## Table of volume per atom and band gap for crystals that contain magnesium

The table lists the volume per atom and band gap of 7 crystals that contain magnesium, all calculated with PBE in Quantum ESPRESSO.

| crystal | volume per atom (Å³) | band gap (eV) |
|---|---|---|
| Mg2ZnCdAgAu (P-6m2) | 18.78 | 0.0 |
| MgGe2PbN4 (Cm) | 14.38 | 1.3 |
| BaMgTa2N4 (I-4m2) | 13.51 | 0.0 |
| MgS (R3m) | 23.09 | 3.4 |
| Cs2Mg3SeN2 (P6/mmm) | 33.43 | 0.3 |
| Mg3Cu5O8 (Pm) | 11.89 | 0.0 |
| MgPdPt2N3F3 (Pm) | 13.75 | 0.0 |

No crystal in the table exceeds Cs2Mg3SeN2 in volume per atom (33.43 Å³), and none falls below Mg3Cu5O8 (11.89 Å³). On the whole, the band gap is larger where the volume per atom is larger. A departure from this is found for Mg2ZnCdAgAu and MgGe2PbN4. Although the volume per atom of Mg2ZnCdAgAu is larger (18.78 Å³ versus 14.38 Å³), its band gap is smaller (0.0 eV versus 1.3 eV). The volumes from PBE are typically a little too large, and the densities therefore a little too small.